The numbers below are calculated, not measured: outward shift of the neighbours, gap between filled and empty levels, defect formation energy and maximum shift of a host atom for 6 point defects in crystals that contain aluminium, obtained with LDA in CP2K 2026.2.

| crystal | crystal structure | defect | mean outward shift of neighbours (Å) | gap between filled and empty levels (eV) | defect formation energy (eV) | max. shift of a host atom (Å) |
|---|---|---|---|---|---|---|
| ScAlN2 | R-3m | Sc vacancy, +2% biaxial strain in the (0001) plane, cell of 31 atoms | 0.1 | 0.000 | 9.8 | 0.117 |
| AlSb | zinc blende | Sb vacancy, cell of 31 atoms | -0.3 | 0.000 | 3.9 | 0.324 |
| Al2GaInSb4 | I-42m | In-on-Al antisite, cell of 32 atoms | 0.1 | 0.581 | 0.2 | 0.117 |
| GaAlAs2 | Cm | As vacancy (site 1 of 4), cell of 35 atoms | -0.3 | 0.000 | 3.6 | 0.430 |
| AlGaSbP | R3m | P vacancy, cell of 27 atoms | -0.5 | 0.000 | 2.8 | 2.182 |
| Sc3AlN4 | P-43m | Al-on-Sc antisite, cell of 32 atoms | -0.1 | 2.466 | 0.8 | 0.137 |

If you sort by defect formation energy, the Sc vacancy in ScAlN2 comes out on top with 9.8 eV and the In-on-Al antisite in Al2GaInSb4 at the bottom with 0.2 eV. On the whole, defect formation energy and gap between filled and empty levels move in opposite directions here. Where the defect formation energy is higher, the gap between filled and empty levels is usually smaller. The Al-on-Sc antisite in Sc3AlN4 and the In-on-Al antisite in Al2GaInSb4 go against the trend. The defect formation energy is higher for the Al-on-Sc antisite in Sc3AlN4 (0.8 eV versus 0.2 eV), but the gap between filled and empty levels of the Al-on-Sc antisite in Sc3AlN4 (2.466 eV) is larger than that of the In-on-Al antisite in Al2GaInSb4 (0.581 eV). Note on conventions: neutral defects only, and energies relative to the pure elements as the source or sink of atoms.